Films with (100) faces: surface energy and electron affinity

The surface energy and electron affinity listed here for 14 films with (100) faces are calculated values. We obtained them with PBEsol in VASP.

| crystal | crystal structure | film | surface energy (J/m²) | electron affinity (eV) |
|---|---|---|---|---|
| KC(100) | Immm | 11.7 Å | 0.30 | 0.865 |
| RbLiS(100) | P4/nmm | 13.1 Å | 0.41 | 1.537 |
| ZrHfO4(100) | Pmmn | 8.9 Å | 1.57 | 2.063 |
| CaPbH4(100) | Pmn2_1 | 7.2 Å | 0.37 | 3.238 |
| NaZnAs(100) | P4/nmm | 8.2 Å | 0.53 | 3.251 |
| HfO2(100) | rutile | 4.8 Å | 1.34 | 3.347 |
| MgGeN2(100) | Pna2_1 | 13.7 Å | 1.77 | 3.461 |
| LiGaS2(100) | Pna2_1 | 9.8 Å | 0.54 | 3.594 |
| Zn3SeS2(100) | Imm2 | 7.7 Å | 0.47 | 3.640 |
| Cd3TeSeS(100) | Imm2 | 4.4 Å | 0.28 | 3.728 |
| SrTiO3(100) | I4/mcm | 8.2 Å | 1.13 | 3.785 |
| ZrTiO4(100) | Pmma | 9.7 Å | 0.85 | 4.240 |
| GaInO3(100) | C2/m | 19.0 Å | 0.50 | 4.969 |
| LiGeBO4(100) | I-4 | 4.5 Å | 1.44 | 5.007 |

The surface energy and the electron affinity do not follow each other in any clear way here. MgGeN2(100) has the highest surface energy in the table, at 1.77 J/m². The lowest surface energy belongs to Cd3TeSeS(100), at 0.28 J/m². If you separate the 4 crystals that contain sulfur from the others, their mean surface energy is 0.42 J/m², against 0.98 J/m² for the remainder.